Each row gives the calculated volume per atom and formation energy for one of 10 crystals that contain phosphorus. The calculations used LAK, run in VASP.

```
crystal             volume per atom (Å³)  formation energy (eV/atom)
In2PN (P-4m2)                       21.0                      -0.171
Al2AsP (P-6m2)                      17.1                      -0.236
In4As3P (P-43m)                     29.1                      -0.455
Al6P5N (P31m)                       18.6                      -0.798
AlIn2AsP2 (P3m1)                    25.6                      -0.502
Al2AsP (P2_1/m)                     22.9                      -0.362
AlGaIn2AsP3 (Amm2)                  24.4                      -0.514
RuP4 (P2_1/c)                       16.0                      -0.456
Ga3SbPN (P3m1)                      20.8                      -0.095
Nb2PC (P6_3/mmc)                    14.0                      -0.854
```

The formation energy ranges from -0.854 eV/atom for Nb2PC to -0.095 eV/atom for Ga3SbPN. Sorting by formation energy gives no consistent order in volume per atom.